Below are the lattice thermal conductivity at 300 K and Young's modulus of 17 crystals that contain carbon. All values come from calculations with PET-OMAD-S in UPET.

```
crystal,structure,lattice thermal conductivity at 300 K (W/(m K)),Young's modulus (GPa)
Be2C,antifluorite,106.0,473.79
SiC,wurtzite,476.0,432.32
SiC,P6_3mc,356.3,413.62
Si7GeC8,F-43m,204.3,399.87
Si7SnC8,F-43m,141.1,353.04
Si7PbC8,F-43m,90.0,333.29
Al4C3,R-3m,22.0,260.06
Si4GeC3,P-43m,69.0,257.77
SnC,zinc blende,137.1,199.40
MgCO3,R-3c,16.6,178.28
Si9C,I-4,58.0,162.20
ZnCO3,R-3c,4.7,151.14
TiC,zinc blende,76.9,136.66
HfC,zinc blende,32.8,117.18
Rb2PtC2,P-3m1,5.7,46.02
K2PdC2,P-3m1,5.5,41.03
Cs2PtC2,P-3m1,4.3,38.77
```

Crystals with a higher lattice thermal conductivity at 300 K mostly have a higher Young's modulus as well. With a lattice thermal conductivity at 300 K of 76.9 W/(m K), TiC exceeds Al4C3 (22.0 W/(m K)) in this respect, yet the Young's modulus of TiC, 136.66 GPa, is lower than that of Al4C3, 260.06 GPa. Down one group of the periodic table, the series Si7GeC8 204.3 W/(m K), Si7SnC8 141.1 W/(m K), Si7PbC8 90.0 W/(m K) shows a lattice thermal conductivity at 300 K that decreases at each step. The 7 crystals that contain silicon have a mean lattice thermal conductivity at 300 K of 199.2 W/(m K), the others one of 41.2 W/(m K). At 476.0 W/(m K), the lattice thermal conductivity at 300 K of SiC (wurtzite) is the highest in the set. That of Cs2PtC2, 4.3 W/(m K), is the lowest.